## Calculated density of states near the Fermi level and outward shift of the neighbours for point defects in crystals that contain platinum

Let's look at 8 point defects in crystals that contain platinum. We use the unnamed code with PBEsol to calculate their density of states near the Fermi level and outward shift of the neighbours, and the table sums them up.

<table>
<tr><th>crystal</th><th>crystal structure</th><th>defect</th><th>DOS within 0.4 eV of the Fermi level (states/eV per atom)</th><th>mean outward shift of neighbours (Å)</th></tr>
<tr><td>PdPt3Si4</td><td>Pm</td><td>Pd vacancy, cell of 31 atoms</td><td>0.25</td><td>-0.098</td></tr>
<tr><td>Ni3PtSi4</td><td>Pm</td><td>Pt-on-Ni antisite (site 2 of 3), cell of 32 atoms</td><td>0.27</td><td>0.067</td></tr>
<tr><td>PtTe2</td><td>CdI2 type</td><td>Te-on-Pt antisite, cell of 27 atoms</td><td>0.43</td><td>0.247</td></tr>
<tr><td>YGa3Pt</td><td>I-4m2</td><td>Pt-on-Ga antisite (5-fold site), cell of 25 atoms</td><td>0.43</td><td>0.016</td></tr>
<tr><td>Al7AgPt5Ru2</td><td>R3m</td><td>Pt vacancy (site 5 of 5), cell of 44 atoms</td><td>0.55</td><td>0.062</td></tr>
<tr><td>PdPtW</td><td>Imm2</td><td>W-on-Pd antisite, −1.2% biaxial strain in the (001) plane, cell of 27 atoms</td><td>0.58</td><td>-0.009</td></tr>
<tr><td>Mn2Ni3Pt3</td><td>P4mm</td><td>Ni-on-Pt antisite (next to 4 Mn, 4 Ni and 4 Pt), cell of 32 atoms</td><td>0.93</td><td>-0.041</td></tr>
<tr><td>NiPt3</td><td>Cu3Au type</td><td>Ni-on-Pt antisite, cell of 32 atoms</td><td>1.48</td><td>-0.036</td></tr>
</table>

Outward shift of the neighbours goes up and down with no clear relation to density of states near the Fermi level in these crystals.